Films that contain calcium: mean nearest-neighbour distance, surface energy, band gap and ionisation energy

For 8 films that contain calcium, the mean nearest-neighbour distance, surface energy, band gap and ionisation energy were calculated with LDA, using SIESTA, and the results are collected in the following table.

```
crystal	crystal structure	film	mean nearest-neighbour distance (Å)	surface energy (J/m²)	band gap (eV)	ionisation energy (eV)
CaSO4(001)	Cmcm	14.0 Å	1.621	0.572	5.83	7.2
CaZn2Sb2(11-20)	P-3m1	8.8 Å	2.726	0.689	0.79	4.0
CaTe(110)	rock salt	20.0 Å	3.071	0.833	1.28	4.2
Ca4SbPO(100)	I4mm	9.1 Å	2.494	0.989	0.64	2.4
CaSiGe(11-20)	R3m	9.7 Å	2.585	1.099	0.15	3.2
CaMgS2(10-10)	R-3m	6.7 Å	2.492	1.255	1.75	5.0
CaMnO3(100)	Pnma	5.3 Å	1.870	1.433	0.53	5.0
Ca2SnO4(100)	Pbam	8.6 Å	2.122	1.901	1.75	5.8
```

As the band gap increases, the ionisation energy mostly increases too. Not every pair follows this pattern. For CaZn2Sb2(11-20) the band gap is 0.79 eV and for CaMnO3(100) it is 0.53 eV, so CaZn2Sb2(11-20) has the larger band gap, yet the ionisation energy of CaZn2Sb2(11-20), 4.0 eV, is lower than the 5.0 eV of CaMnO3(100). CaSO4(001) shows the largest band gap in the table (5.83 eV), while the smallest belongs to CaSiGe(11-20) (0.15 eV).